Listed below are 6 films that contain lithium together with their surface energy, electron affinity, mean nearest-neighbour distance and band gap. The values come from PBEsol calculations performed in VASP 6.6.1.

```
crystal         crystal structure   film  surface energy (J/m²)  electron affinity (eV)  mean nearest-neighbour distance (Å)  band gap (eV)
Li2Te(111)           antifluorite  3.7 Å                   0.29                     1.6                               2.7372          3.145
Li2SiO3(110)               Cmc2_1  4.7 Å                   0.99                     1.7                               1.6920          3.937
LiMgN(101)               P4_2/mmc  8.6 Å                   0.79                     2.1                               2.0834          1.162
Li3Sb(110)                  Fm-3m  9.2 Å                   0.60                     2.9                               2.7019          0.868
NaLiAsPN4(100)                I-4  9.9 Å                   1.75                     3.2                               1.7883          1.272
LiAuF6(10-10)                 R-3  4.3 Å                   0.50                     7.5                               1.8280          0.369
```

In general, the electron affinity falls as the band gap rises, though not in every case. One departure concerns Li2SiO3(110) and Li2Te(111). The band gap is 3.937 eV for Li2SiO3(110) and 3.145 eV for Li2Te(111), while the electron affinity is 1.7 eV and 1.6 eV respectively, so the electron affinity of Li2SiO3(110) is larger despite the larger band gap. The largest band gap in the table belongs to Li2SiO3(110) (3.937 eV), and the smallest to LiAuF6(10-10) (0.369 eV).